**Table of change in volume per atom and distance to the site's neighbours for point defects in crystals that contain cadmium**

The table below lists the change in volume per atom and distance to the site's neighbours of 11 point defects in crystals that contain cadmium, calculated with PBE in CP2K.

<table>
<tr><th>crystal</th><th>crystal structure</th><th>defect</th><th>change in volume (%)</th><th>mean distance to neighbours (Å)</th></tr>
<tr><td>CdPbTe2</td><td>R-3m</td><td>25% Bi</td><td>2.434</td><td>3.186</td></tr>
<tr><td>Zn4CdTeS4</td><td>R3m</td><td>25% Ga</td><td>4.103</td><td>2.441</td></tr>
<tr><td>CdZnS2</td><td>P-4m2</td><td>25% In</td><td>2.371</td><td>2.624</td></tr>
<tr><td>CaCdPCl</td><td>Pmm2</td><td>25% S</td><td>-0.707</td><td>2.634</td></tr>
<tr><td>CdHgTeS</td><td>Pmm2</td><td>As-doped, cell of 32 atoms</td><td>-1.574</td><td>2.620</td></tr>
<tr><td>Cd3Te2Se</td><td>P31m</td><td>25% As</td><td>-3.928</td><td>2.634</td></tr>
<tr><td>CdTe</td><td>Imm2</td><td>As-doped, +1% biaxial strain in the (110) plane, cell of 32 atoms</td><td>-0.950</td><td>2.622</td></tr>
<tr><td>Cd2Pb2Se3S</td><td>Pm</td><td>25% Ga</td><td>0.743</td><td>2.881</td></tr>
<tr><td>CdF2</td><td>fluorite</td><td>In-doped, cell of 24 atoms</td><td>0.846</td><td>2.290</td></tr>
<tr><td>Mg3CdO4</td><td>P4/mmm</td><td>Cl-doped, −1% biaxial strain in the (001) plane, cell of 32 atoms</td><td>12.274</td><td>2.563</td></tr>
<tr><td>Cd2SeS</td><td>P4/mmm</td><td>12.5% As</td><td>1.055</td><td>2.860</td></tr>
</table>

In this table, the distance to the site's neighbours and the change in volume per atom show no clear relationship. The largest change in volume per atom in the table belongs to Cl-doped Mg3CdO4, at 12.274 %, and the smallest to Cd3Te2Se with 25% As, at -3.928 %.